Computed elastic constant C44 and Debye temperature for a set of crystals that contain nitrogen

This table gathers calculated values of the elastic constant C44 and Debye temperature for 13 crystals that contain nitrogen. All of them come from HSE06 calculations run in the unnamed plane-wave code.

| crystal | structure | C44 (GPa) | elastic Debye temperature (K) |
|---|---|---|---|
| TaMo3N4 | P-3m1 | 259.71 | 730 |
| WMo3N4 | P-3m1 | 257.86 | 729 |
| TiMo3N4 | P-3m1 | 243.97 | 810 |
| Hf3C2N | I4/mmm | 202.83 | 576 |
| TaMo2N3 | R32 | 175.48 | 659 |
| Ti3N2 | R-3m | 135.44 | 821 |
| In3BN4 | P-43m | 113.88 | 515 |
| WMoN2 | P3m1 | 55.49 | 412 |
| NbVN2 | P3m1 | 42.87 | 461 |
| ZrCuN2 | P3m1 | 34.93 | 383 |
| MgHfN2 | P3m1 | 34.77 | 454 |
| Cu3N | ReO3 type | 22.49 | 363 |
| Au3N | ReO3 type | 15.64 | 184 |

The highest Debye temperature in this set belongs to Ti3N2 (821 K), and the lowest Debye temperature belongs to Au3N (184 K). In general, a higher Debye temperature goes along with a higher elastic constant C44 in these crystals, with some exceptions. Not every pair fits the tendency. The Debye temperature of Ti3N2 (821 K) is higher than that of WMo3N4 (729 K), but the elastic constant C44 of Ti3N2, 135.44 GPa, is lower than the 257.86 GPa found for WMo3N4. A mean Debye temperature of 668 K is found for the 5 crystals that contain molybdenum, and one of 470 K for the remaining crystals.